This table covers 11 crystals of space group Cmmm. Its columns give the density of states near the Fermi level, volume per atom and density. The numbers come from LDA calculations run in SIESTA 5.4.2.

| crystal | DOS within 0.2 eV of the Fermi level (states/eV per atom) | volume per atom (Å³) | density (g/cm³) |
|---|---|---|---|
| TiW | 1.3 | 15.3 | 12.592 |
| Ta2AlGa | 0.4 | 15.8 | 12.060 |
| IrWO4 | 0.3 | 10.7 | 11.399 |
| Al4NiCuIr2 | 0.3 | 12.5 | 10.168 |
| TiAl2W | 0.5 | 14.9 | 7.940 |
| NbCrSe4 | 0.6 | 21.3 | 5.985 |
| BaCu3O4 | 0.4 | 14.4 | 5.664 |
| NbCrO4 | 0.2 | 10.4 | 5.578 |
| TiSnSe4 | 0.4 | 24.3 | 5.486 |
| NbCrS4 | 0.6 | 17.8 | 4.250 |
| AlCuH4 | 0.0 | 7.8 | 3.374 |

Now compare the volume per atom with the density of states near the Fermi level. Crystals with a larger volume per atom mostly have a higher density of states near the Fermi level as well. This is a tendency, not a strict rule. Take TiSnSe4 and TiW as a counterexample. Their volume per atom values are 24.3 Å³ and 15.3 Å³. Their density of states near the Fermi level values are 0.4 states/eV per atom and 1.3 states/eV per atom. So TiSnSe4 has the larger volume per atom, but its density of states near the Fermi level is lower.